Crystals that contain sulfur: elastic constant C11, bulk modulus and elastic constant C13

We ran LDA calculations in CP2K for 10 crystals that contain sulfur. The table shows the resulting elastic constant C11, bulk modulus and elastic constant C13.

```
crystal,structure,C11 (GPa),bulk modulus (GPa),C13 (GPa)
SiSeS,P3m1,193,46,11.2
TlBiS2,P6_3/mmc,81,52,38.1
Cd2TeS,R-3m,107,72,55.5
AlGaS3,R3c,180,104,58.5
GaInS2,P6_3mc,100,37,13.9
YInAg2S4,I-4,70,66,64.0
SnPb2Te2S,P-3m1,96,54,40.3
SnPbSeS,R3m,107,61,46.7
Pb3SeS2,I4/mmm,109,63,14.3
Sn2Se3S,P3m1,120,39,21.6
```

The elastic constant C13 and the bulk modulus mostly go together: a higher elastic constant C13 usually means a higher bulk modulus. Not all crystals follow this. TlBiS2 has a higher elastic constant C13 than Pb3SeS2, 38.1 GPa against 14.3 GPa. Its bulk modulus, 52 GPa, is still lower than the 63 GPa of Pb3SeS2. The mean elastic constant C13 is 23.5 GPa for the 4 crystals that contain selenium and 45.0 GPa for the rest.